**Crystals of space group P4/mmm: calculated formation energy, density and Young's modulus**

This table holds calculated values, not measured ones: the formation energy, density and Young's modulus of 14 crystals of space group P4/mmm, obtained with PBE in VASP.

| crystal | formation energy (eV/atom) | density (g/cm³) | Young's modulus (GPa) |
|---|---|---|---|
| CsTlIBr | −1.265 | 4.536 | 13.02 |
| Na2HgSI | −0.833 | 4.295 | 22.10 |
| LiAgBrCl | −1.039 | 4.358 | 29.97 |
| Na2BrF | −1.991 | 2.798 | 37.26 |
| Mg2CdPCl3 | −1.135 | 3.228 | 75.46 |
| MgSnSe2 | −0.751 | 5.048 | 75.77 |
| GaH2F | −0.666 | 3.202 | 102.18 |
| ZrSnPb2O6 | −1.917 | 8.323 | 199.64 |
| SrCaSn2O6 | −2.122 | 5.601 | 209.37 |
| Sr2ZrSnO6 | −2.736 | 5.614 | 220.17 |
| Ba2ZrTaO6 | −3.070 | 7.291 | 227.60 |
| Ba2SrHf3O9 | −3.379 | 7.894 | 249.52 |
| Al2NiRu | −0.694 | 6.877 | 254.33 |
| RbNaTa2O6 | −2.614 | 7.217 | 266.42 |

The Young's modulus ranges from 13.02 GPa for CsTlIBr to 266.42 GPa for RbNaTa2O6. As a tendency, the density and the Young's modulus rise together in this table. The tendency does not hold for CsTlIBr and GaH2F. The density of CsTlIBr is 4.536 g/cm³ and that of GaH2F is 3.202 g/cm³, but the Young's modulus of CsTlIBr, 13.02 GPa, is lower than the 102.18 GPa of GaH2F.